Using UPET 0.3.1 at the PET-OMat-S level, we computed the shear modulus, lattice parameter b and lattice parameter a of 6 crystals of space group Fmmm that contain nitrogen. The table collects these results.

| crystal | shear modulus (GPa) | b (Å) | a (Å) |
|---|---|---|---|
| Mn3ZnGa2Co2N2 | 41.51 | 7.5264 | 7.56 |
| Ca2LiMg2B3N6 | 30.40 | 9.1231 | 6.91 |
| YScIn2N4 | 90.89 | 9.5454 | 6.67 |
| YSc2AlN4 | 131.25 | 9.1399 | 6.43 |
| ScAlIn2N4 | 107.34 | 9.0771 | 6.33 |
| Sc2AlInN4 | 121.79 | 9.0138 | 6.30 |

The lattice parameter a ranges from 6.30 Å for Sc2AlInN4 to 7.56 Å for Mn3ZnGa2Co2N2. Crystals with a larger lattice parameter a mostly have a lower shear modulus, although this is a tendency rather than a strict rule. Mn3ZnGa2Co2N2 and Ca2LiMg2B3N6 go against this. The lattice parameter a is larger for Mn3ZnGa2Co2N2 (7.56 Å) than for Ca2LiMg2B3N6 (6.91 Å), whereas the shear modulus of Mn3ZnGa2Co2N2, 41.51 GPa, is higher than that of Ca2LiMg2B3N6, 30.40 GPa. Split the table into the 3 crystals that contain aluminium and the rest. The mean lattice parameter a is 6.35 Å in the first group and 7.05 Å in the second.